Data set: crystals that contain niobium and their elastic constant C44, electron mean free path at 300 K, formation energy and c-axis phonon-limited resistivity at 300 K

Each row of the table is one of 12 crystals that contain niobium. The columns give elastic constant C44, electron mean free path at 300 K, formation energy and c-axis phonon-limited resistivity at 300 K, calculated with PBEsol and the unnamed program.

```
crystal,C44 (GPa),electron mean free path at 300 K (nm),formation energy (eV/atom),c-axis phonon-limited resistivity at 300 K (μΩ cm)
NbNi2Rh (P4/mmm),149.5,50.01,-0.39,10.67
TaNbSi4 (P4/mmm),191.6,12.38,-0.53,12.68
Ti2NbAl5 (P4/mmm),101.6,9.16,-0.39,31.05
Nb3VCN3 (P3m1),183.4,6.99,-1.04,59.61
HfTaNb2C4 (P4/mmm),183.7,4.96,-0.75,17.55
NbRuGe (P-6m2),69.9,4.69,-0.43,18.18
TiNbCN (I4_1md),168.0,4.51,-1.22,38.97
NbMoSi (P-62m),143.9,4.48,-0.60,41.03
TaNbMoC2 (R3m),142.3,3.91,-0.50,18.62
Nb4AlSiN2 (P-6m2),151.5,3.81,-0.82,243.76
TiNbB (P3m1),45.3,3.74,-0.25,75.96
Ta2Nb3 (R-3m),59.7,3.12,-0.01,19.96
```

Compare any two crystals in the table. In most cases, the one with the higher elastic constant C44 has the lower formation energy. TaNbSi4 and TiNbCN run against this tendency. Although TaNbSi4 has the higher elastic constant C44 (191.6 GPa, compared with 168.0 GPa for TiNbCN), its formation energy of -0.53 eV/atom is higher than the -1.22 eV/atom of TiNbCN.

Consider only the 4 crystals that contain carbon. Their mean elastic constant C44 comes to 169.3 GPa. The remaining crystals give a mean of 114.1 GPa. The elastic constant C44 ranges from 45.3 GPa for TiNbB to 191.6 GPa for TaNbSi4. So TaNbSi4 has the highest value, and TiNbB has the lowest.